The table lists 10 crystals that contain arsenic together with their effective electron mass and density, as calculated with PBE in VASP 6.6.1.

```
crystal       structure  electron mass (mₑ)  density (g/cm³)
KCa4AsO3          P-6m2                0.38              2.4
Al8Bi2SbAs5       I-42m                0.06              4.4
Sr3AlAs3           Cmce                0.54              4.2
Ga8As7P              Cm                0.02              4.9
Al5GaSb2As4        Pmm2                0.09              4.0
Al3GaB2As4P2         Cm                0.28              3.9
Al2Ga5As5P2         R3m                0.06              4.4
Al2In3As4P         Imm2                0.04              4.6
Al2Ga6As7P           Cm                0.04              4.6
AlGa4As4P            Cm                0.05              4.6
```

The density is highest for Ga8As7P and lowest for KCa4AsO3, with values of 4.9 g/cm³ and 2.4 g/cm³. As a rough rule here, the higher the density, the smaller the effective electron mass.

A case that breaks the pattern is Sr3AlAs3 next to Al3GaB2As4P2. Its density is higher, 4.2 g/cm³ compared with 3.9 g/cm³, and still its effective electron mass is larger, 0.54 mₑ compared with 0.28 mₑ. Splitting the table, we find a mean density of 4.5 g/cm³ for the 6 crystals that contain phosphorus and 3.8 g/cm³ for the others.

Keep in mind that PBE typically overestimates volumes slightly, and the densities are slightly too low as a result.